**Crystals that contain cadmium: formation energy and density**

The table lists the formation energy and density of 15 crystals that contain cadmium, as calculated with PBE in the unnamed plane-wave code. The mean atomic mass follows from the composition and is therefore not a calculated result.

```
crystal       structure  formation energy (eV/atom)  mean atomic mass (u)  density (g/cm³)
Ti2CdPb          I4/mmm                        0.04                 103.8             8.70
CdNi3C            Pm-3m                       -0.01                  60.1             8.66
Cd4Pd3             C2/m                       -0.22                 109.8             8.64
CdAu2GeSe4        I-42m                       -0.20                 111.9             6.87
CdSn3Te4          Pm-3m                       -0.29                 122.4             6.40
CdSn4Te2S3          R3m                       -0.35                  93.9             5.73
Zn4CdCuO6            Cm                       -1.13                  44.5             5.70
Mg4Cd3O7           C2/m                       -1.89                  39.0             5.65
CdAg2GeSe4        I-42m                       -0.31                  89.6             5.45
Cd8Te3Se4S          R3m                       -0.55                 101.9             5.35
CdSe           wurtzite                       -0.63                  95.7             5.34
MgZn4CdO6            Cm                       -1.54                  41.2             5.27
MgCdSn2PbS5        Amm2                       -0.62                  74.2             5.20
MgZnCd4Te6           Cm                       -0.52                 108.7             5.20
ZnBe2Cd3Se5S       P3m1                       -0.60                  70.6             4.95
```

Values of density extend from 4.95 g/cm³, calculated for ZnBe2Cd3Se5S, up to 8.70 g/cm³, calculated for Ti2CdPb. In most cases, the formation energy is higher where the density is higher. An exception is formed by Mg4Cd3O7 and MgZnCd4Te6: Mg4Cd3O7 has the higher density (5.65 g/cm³ against 5.20 g/cm³), yet its formation energy is lower (-1.89 eV/atom against -0.52 eV/atom). A similar exception is presented by Zn4CdCuO6 in comparison with Cd8Te3Se4S. Although a higher density is computed for Zn4CdCuO6 (5.70 g/cm³, against 5.35 g/cm³ for Cd8Te3Se4S), a formation energy of -1.13 eV/atom is obtained, which is lower than the value of -0.55 eV/atom for Cd8Te3Se4S. Nearly equal density (5.27 g/cm³ for MgZn4CdO6, 5.20 g/cm³ for MgZnCd4Te6) does not imply similar formation energy here, as the values of -1.54 eV/atom and -0.52 eV/atom show. The 4 crystals that contain zinc have a mean density of 5.28 g/cm³, against 6.54 g/cm³ for the remaining ones.